Volume per atom and band gap of crystals of space group Imm2: calculated values

For each of 14 crystals of space group Imm2, the volume per atom and band gap were calculated with r2SCAN using the unnamed code and are given in the table below. Whether all listed crystals can be made is not established by these calculations. Some are known only on paper.

| crystal | volume per atom (Å³) | band gap (eV) |
|---|---|---|
| Al2GaP3 | 20.467 | 1.917 |
| Ge2SnC3 | 13.195 | 1.609 |
| Ga2BP3 | 17.059 | 1.040 |
| Al2Ga3Sb5 | 29.096 | 0.964 |
| Cd5TeSe3S | 29.310 | 0.912 |
| Al2In3Sb5 | 32.729 | 0.744 |
| Nb2CO | 11.276 | 0.176 |
| Nb3VN4 | 10.322 | 0.000 |
| Eu2MnCrSb4 | 26.385 | 0.000 |
| GeSb2Te3Se | 31.551 | 0.000 |
| AlIn6BP6N2 | 20.378 | 0.000 |
| Ge4Sn | 25.131 | 0.000 |
| In5Sb2As3 | 31.056 | 0.000 |
| Cu2GeO3 | 11.844 | 0.000 |

The band gap does not follow the volume per atom in any clear way here. For the 5 crystals that contain antimony, the mean volume per atom is 30.163 Å³, compared with 17.665 Å³ for the others.